Crystals of space group P6_3/mmc that contain phosphorus and their lattice parameter c and maximum zone-centre phonon frequency without LO shift

Table entries give the lattice parameter c and maximum zone-centre phonon frequency without LO shift for 6 crystals of space group P6_3/mmc that contain phosphorus. These values come from PBEsol calculations carried out in GPAW. The mean atomic mass is determined by the formula and does not depend on the calculations.

| crystal | c (Å) | max. phonon at Γ, no LO shift (cm⁻¹) | mean atomic mass (u) |
|---|---|---|---|
| Na3P | 8.7737 | 234 | 24.99 |
| SrCuP | 8.4388 | 276 | 60.71 |
| SrAgP | 8.2522 | 252 | 75.49 |
| SrLiP | 7.9162 | 419 | 41.84 |
| Li2AuP | 7.7777 | 439 | 60.46 |
| Li3P | 7.5574 | 489 | 12.95 |

A higher maximum zone-centre phonon frequency without LO shift usually goes together with a smaller lattice parameter c in this table. The tendency does not hold for SrCuP and SrAgP. Of the two, SrCuP has the higher maximum zone-centre phonon frequency without LO shift, at 276 cm⁻¹ compared with 252 cm⁻¹. Its lattice parameter c, however, is larger: 8.4388 Å compared with 8.2522 Å. A mean maximum zone-centre phonon frequency without LO shift of 449 cm⁻¹ is found for the 3 crystals that contain lithium. The rest of the table gives a mean of 254 cm⁻¹. The maximum zone-centre phonon frequency without LO shift ranges from 234 cm⁻¹ for Na3P to 489 cm⁻¹ for Li3P.